**Formation energy, density of states near the Fermi level and maximum atomic spin moment of crystals that contain sulfur**

Below are formation energy, density of states near the Fermi level and maximum atomic spin moment for 8 crystals that contain sulfur. The values come from PBE calculations run in GPAW. Mean atomic mass is a property of the formula, not a result of these runs.

```
crystal            structure  formation energy (eV/atom)  DOS within 0.2 eV of the Fermi level (states/eV per atom)  mean atomic mass (u)  max. spin moment of an atom (μB)
CrMoS6                 Fm-3m                        0.10                                                       0.88                    43                             1.319
Cr2FeSe2S2              C2/m                       -0.51                                                       0.55                    55                             2.992
ScMn2CuS4             P4/mmm                       -0.53                                                       0.46                    43                             1.295
KCoS2                   C2/c                       -0.68                                                       0.88                    41                             1.109
YFeS3       cubic perovskite                       -0.77                                                       0.82                    48                             2.277
ZrCrS2                  Pmm2                       -1.00                                                       0.49                    52                             2.365
NaVS2                   R-3m                       -1.04                                                       1.07                    35                             1.803
Sr2ZrVS6               P-3m1                       -1.48                                                       0.38                    51                             0.569
```

1.07 states/eV per atom for NaVS2 is the highest density of states near the Fermi level listed. The lowest is 0.38 states/eV per atom, for Sr2ZrVS6. Mean atomic mass and density of states near the Fermi level tend to move in opposite directions. A higher mean atomic mass usually comes with a lower density of states near the Fermi level. Against the trend, Cr2FeSe2S2 has a higher mean atomic mass than ScMn2CuS4, 55 u against 43 u, and a density of states near the Fermi level that is higher, 0.55 states/eV per atom against 0.46 states/eV per atom. Whether every one of these crystals can be made is not shown by such calculations. Some are known only on paper.